### Results for crystals of space group R3m, volume per atom and effective electron mass

Below are volume per atom and effective electron mass for 13 crystals of space group R3m. Every value comes from r2SCAN calculations done in VASP 6.6.1.

| crystal | volume per atom (Å³) | electron mass (mₑ) |
|---|---|---|
| AlGa6As5P2 | 22.03 | 0.10 |
| ScCdPS | 25.69 | 0.27 |
| GaSb3As4 | 33.95 | 0.51 |
| Cd3PbSe4 | 31.28 | 0.24 |
| VCu3Se3S | 21.15 | 1.66 |
| Zn2Cd3Te5 | 32.52 | 0.10 |
| AgCNO | 14.79 | 0.65 |
| AlIn4N5 | 14.57 | 0.05 |
| Al4SbAs3 | 24.45 | 0.33 |
| Zr4NiPt3Ge4 | 18.91 | 1.28 |
| Al2GaInSb4 | 30.75 | 0.05 |
| Al5As2P3 | 21.41 | 0.33 |
| K4BeAsP | 33.28 | 0.31 |

Across these crystals, effective electron mass and volume per atom do not follow each other in any evident way. Among the 5 crystals that contain aluminium, the mean effective electron mass comes to 0.17 mₑ, while the others have a mean of 0.63 mₑ.